Computed density, shear modulus and lattice parameter a for crystals of space group I-42m that contain sulfur

The table lists the density, shear modulus and lattice parameter a of 6 crystals of space group I-42m that contain sulfur, calculated with PET-OMat-S+D3(BJ) in UPET.

| crystal | density (g/cm³) | shear modulus (GPa) | a (Å) |
|---|---|---|---|
| ScCd2CuS4 | 4.228 | 13 | 5.6320 |
| Cd4TeSeS2 | 5.290 | 14 | 6.0998 |
| GeSn3S8 | 3.884 | 16 | 5.2276 |
| Li2CdSnS4 | 3.518 | 16 | 5.6292 |
| Ge3SnS8 | 3.628 | 17 | 5.0313 |
| LiGa2AgS4 | 3.933 | 23 | 5.2499 |

Crystals with a higher density mostly have a larger lattice parameter a as well. GeSn3S8 departs from this tendency: its density is higher than that of Li2CdSnS4 (3.884 g/cm³ against 3.518 g/cm³), yet its lattice parameter a is smaller (5.2276 Å against 5.6292 Å). Averaged over the 3 crystals that contain tin, the density is 3.677 g/cm³, compared with 4.484 g/cm³ for the rest.

Calculations of this kind do not show whether all of these crystals can be made, and some of them exist only on paper.